For 13 films with (0001) faces, electron affinity, ionisation energy and minimum direct gap were computed at the r2SCAN level with the unnamed code, as listed below.

```json
[
  {"crystal": "Sn3N4(0001)", "crystal structure": "P6_3/m", "film": "5.2 Å", "electron affinity (eV)": 5.6, "ionisation energy (eV)": 5.816, "minimum direct gap (eV)": 0.332},
  {"crystal": "Ge3N4(0001)", "crystal structure": "P6_3/m", "film": "7.8 Å", "electron affinity (eV)": 5.0, "ionisation energy (eV)": 6.164, "minimum direct gap (eV)": 1.189},
  {"crystal": "MgNiO3(0001)", "crystal structure": "R-3", "film": "13.5 Å", "electron affinity (eV)": 6.5, "ionisation energy (eV)": 7.618, "minimum direct gap (eV)": 1.201},
  {"crystal": "Si3As3N(0001)", "crystal structure": "P6_3/m", "film": "9.6 Å", "electron affinity (eV)": 4.1, "ionisation energy (eV)": 5.443, "minimum direct gap (eV)": 1.546},
  {"crystal": "GaInO3(0001)", "crystal structure": "R-3", "film": "14.1 Å", "electron affinity (eV)": 3.9, "ionisation energy (eV)": 6.243, "minimum direct gap (eV)": 2.352},
  {"crystal": "SnO2(0001)", "crystal structure": "P3_221", "film": "10.4 Å", "electron affinity (eV)": 5.3, "ionisation energy (eV)": 7.670, "minimum direct gap (eV)": 2.352},
  {"crystal": "Si3N4(0001)", "crystal structure": "P6_3/m", "film": "7.3 Å", "electron affinity (eV)": 3.5, "ionisation energy (eV)": 5.943, "minimum direct gap (eV)": 2.394},
  {"crystal": "C(0001)", "crystal structure": "P6_3/mmc", "film": "6.2 Å, H-capped", "electron affinity (eV)": 0.5, "ionisation energy (eV)": 3.556, "minimum direct gap (eV)": 3.026},
  {"crystal": "TiZnO3(0001)", "crystal structure": "R-3", "film": "18.4 Å", "electron affinity (eV)": 3.1, "ionisation energy (eV)": 6.606, "minimum direct gap (eV)": 3.559},
  {"crystal": "GeO2(0001)", "crystal structure": "P3_221", "film": "19.0 Å", "electron affinity (eV)": 4.5, "ionisation energy (eV)": 8.732, "minimum direct gap (eV)": 4.336},
  {"crystal": "LiNbO3(0001)", "crystal structure": "R-3", "film": "4.7 Å", "electron affinity (eV)": 2.4, "ionisation energy (eV)": 6.920, "minimum direct gap (eV)": 4.552},
  {"crystal": "SiO2(0001)", "crystal structure": "P3_221", "film": "12.7 Å", "electron affinity (eV)": 4.2, "ionisation energy (eV)": 8.705, "minimum direct gap (eV)": 4.576},
  {"crystal": "Y2O3(0001)", "crystal structure": "P-3m1", "film": "5.8 Å", "electron affinity (eV)": 2.1, "ionisation energy (eV)": 6.625, "minimum direct gap (eV)": 4.742}
]
```

Where the electron affinity is larger, the minimum direct gap is usually smaller. Compare SiO2(0001) with C(0001): electron affinity 4.2 eV and 0.5 eV, minimum direct gap 4.576 eV and 3.026 eV. Here the larger electron affinity comes with the larger minimum direct gap. Y2O3(0001) has the largest minimum direct gap in the table, 4.742 eV, and Sn3N4(0001) the smallest, 0.332 eV.